The maximum zone-centre phonon frequency without LO shift and formation energy given here for 16 crystals that contain magnesium were obtained by calculation, using PET-OMat-S as implemented in UPET.

```
crystal              max. phonon at Γ, no LO shift (cm⁻¹)  formation energy (eV/atom)
Mg3Cd3As4 (P-42m)                                  278.75                     -0.1761
Mg3Zn3As4 (P-42m)                                  316.69                     -0.2007
Mg7ZnTe2Se6 (Amm2)                                 306.37                     -1.0731
Li2MgSn (Heusler)                                  333.62                     -0.3387
Mg3Zn (Cu3Au type)                                 278.15                     -0.0246
MgAg2SiS4 (Pmn2_1)                                 507.46                     -0.6605
MgCdTeSe (Pmm2)                                    254.27                     -0.7894
MgCd2SeS2 (P3m1)                                   343.65                     -0.8691
MgHgSe2 (R3m)                                      258.22                     -0.7100
DyMg (CsCl type)                                   212.48                     -0.0840
Mg4P2Se (P4/mmm)                                   314.94                     -0.5071
MgSn2Se2S (P-3m1)                                  243.73                     -0.6719
Mg2InTl (F-43m)                                    162.90                      0.0259
Mg3CdTe3Se (P4/mmm)                                181.15                     -0.7306
MgGeN2 (Ima2)                                      853.78                     -0.2662
Mg2Pb4SeS5 (P3m1)                                  327.40                     -0.6834
```

The maximum zone-centre phonon frequency without LO shift ranges from 162.90 cm⁻¹ for Mg2InTl to 853.78 cm⁻¹ for MgGeN2. Knowing the formation energy of a crystal in this set does not tell you much about its maximum zone-centre phonon frequency without LO shift. These results do not tell whether every crystal listed can actually be made. Some are known only from calculations.